This table covers 8 crystals of three elements. Their volume per atom, density and band gap were calculated with PBE using VASP 6.6.1. Being fixed by the formula, the mean atomic mass is listed for reference and was not calculated.

```
crystal                    volume per atom (Å³)  mean atomic mass (u)  density (g/cm³)  band gap (eV)
ScInS3 (P6/mmm)                            29.1                  51.2              2.9            0.0
Na3TeF (Pm-3m)                             21.2                  43.1              3.4            2.1
CsCaH3 (cubic perovskite)                  19.7                  35.2              3.0            3.1
Al3GaSb4 (P3m1)                            30.1                  79.7              4.4            0.4
Na2Hf2Cd (I4/mmm)                          37.5                 103.1              4.6            0.0
Be3Se2O (P6_3/mmc)                         13.2                  33.5              4.2            1.1
CrCuTe3 (P6/mmm)                           32.3                  99.7              5.1            0.0
MgCd3Se4 (Im-3m)                           22.5                  84.7              6.3            0.0
```

A higher mean atomic mass goes, on the whole, with a smaller band gap. Compared with Be3Se2O, Na3TeF has a higher mean atomic mass, 43.1 u against 33.5 u. Even so, its band gap of 2.1 eV is larger than that of Be3Se2O, 1.1 eV.

Compared with measurements, band gaps from PBE are usually too small.